**Elastic constant C44, minimum optical phonon frequency and elastic constant C12 across crystals of space group I4/mmm**

This covers 15 crystals of space group I4/mmm. The elastic constant C44, minimum optical phonon frequency and elastic constant C12 in the table were all obtained from PET-OMAD-S calculations in UPET 0.3.1.

| crystal | C44 (GPa) | min. optical phonon at Γ (cm⁻¹) | C12 (GPa) |
|---|---|---|---|
| Nb2Mo | 42 | 171.68 | 129 |
| HfPd2 | 62 | 130.75 | 168 |
| YRu2P2 | 104 | 127.03 | 132 |
| CsO2 | 1 | 126.54 | 28 |
| Ti2Cd | 64 | 108.13 | 36 |
| Ta2CuRu | 86 | 99.46 | 190 |
| Hf2Hg | 77 | 82.64 | 67 |
| LuAu2 | 42 | 81.58 | 96 |
| InAu2 | 14 | 79.21 | 93 |
| ZrTa2Nb2N5 | 78 | 70.46 | 313 |
| Nb8In | 26 | 70.06 | 136 |
| CaNi2As2 | 35 | 39.90 | 39 |
| Al2In | 7 | 35.33 | 43 |
| Ta3W2C5 | 102 | −33.12 | 299 |
| YAlIn2N4 | 133 | −289.28 | 93 |

At the top end for minimum optical phonon frequency is Nb2Mo with 171.68 cm⁻¹. At the bottom is YAlIn2N4 with −289.28 cm⁻¹. In this set, knowing the minimum optical phonon frequency doesn't tell you much about the elastic constant C44. Split the table by whether the crystals contain indium: the 4 that do average −26.17 cm⁻¹ in minimum optical phonon frequency, the others 91.37 cm⁻¹. The phonon frequencies are listed as usual, with imaginary ones given as negative numbers. A negative value therefore means the structure isn't stable in this form.